### Films with (11-20) faces: calculated net spin moment per atom and mean nearest-neighbour distance

This table lists 6 films with (11-20) faces together with their net spin moment per atom and mean nearest-neighbour distance, each computed with PBEsol as implemented in GPAW.

| crystal | crystal structure | film | net moment per atom (μB) | mean nearest-neighbour distance (Å) |
|---|---|---|---|---|
| CoCu2(11-20) | CdI2 type | 5.0 Å | 0.6 | 2.378 |
| CrNiAs2(11-20) | – | 7 Å, Cr at the surface | 0.3 | 2.394 |
| MnZnSe2(11-20) | P3m1 | 6.1 Å | 1.2 | 2.416 |
| CoAg(11-20) | R-3m | 4.0 Å | 0.9 | 2.466 |
| SrMn2As2(11-20) | P-3m1 | 4.0 Å | 1.4 | 2.480 |
| MnCdTeSe(11-20) | R3m | 6.5 Å | 1.2 | 2.556 |

Of the crystals considered, MnCdTeSe(11-20) has the largest mean nearest-neighbour distance, at 2.556 Å, whereas CoCu2(11-20) has the smallest, at 2.378 Å. On the whole, the data show a positive tendency, with a larger net spin moment per atom mostly found alongside a larger mean nearest-neighbour distance. CrNiAs2(11-20) and CoCu2(11-20) run counter to this tendency. The mean nearest-neighbour distance of CrNiAs2(11-20) (2.394 Å) exceeds that of CoCu2(11-20) (2.378 Å), whereas the net spin moment per atom of CrNiAs2(11-20) (0.3 μB) is smaller than that of CoCu2(11-20) (0.6 μB).